Below are 11 crystals that contain lead. Their density and mean nearest-neighbour distance come from calculations with PBEsol in VASP 6.6.1. Unlike the other columns, the mean atomic mass is not calculated. It is taken from the formula.

| crystal | density (g/cm³) | mean nearest-neighbour distance (Å) | mean atomic mass (u) |
|---|---|---|---|
| ZrTiPb2O6 (R3m) | 8.10 | 2.057 | 64.95 |
| LaAgPbTeO6 (F-43m) | 7.99 | 2.155 | 67.76 |
| ZrHfPb2O6 (Fm-3m) | 9.23 | 2.228 | 78.01 |
| Si3Ge5Pb2 (Imm2) | 5.79 | 2.462 | 86.18 |
| MgPb2SeS2 (P-3m1) | 6.77 | 2.831 | 96.97 |
| ZnCu2PbTe4 (I-42m) | 6.57 | 2.606 | 113.76 |
| La2Cu2SnPb (P-6m2) | 8.28 | 2.868 | 121.80 |
| LaTiPb (P6_3/mmc) | 8.94 | 3.046 | 131.33 |
| Si3Pb5 (R3m) | 7.20 | 2.679 | 140.03 |
| ZnPb3Te4 (Cmmm) | 8.10 | 3.040 | 149.67 |
| CaPb2Bi2 (P-3m1) | 8.34 | 3.247 | 174.49 |

CaPb2Bi2 has the largest mean nearest-neighbour distance in the table, at 3.247 Å. ZrTiPb2O6 has the smallest mean nearest-neighbour distance, at 2.057 Å. The mean nearest-neighbour distance and the mean atomic mass tend to rise together. A crystal with a larger mean nearest-neighbour distance usually has a higher mean atomic mass too. Compare La2Cu2SnPb with Si3Pb5. The mean nearest-neighbour distance is larger for La2Cu2SnPb (2.868 Å) than for Si3Pb5 (2.679 Å). But the mean atomic mass of La2Cu2SnPb (121.80 u) is lower than that of Si3Pb5 (140.03 u).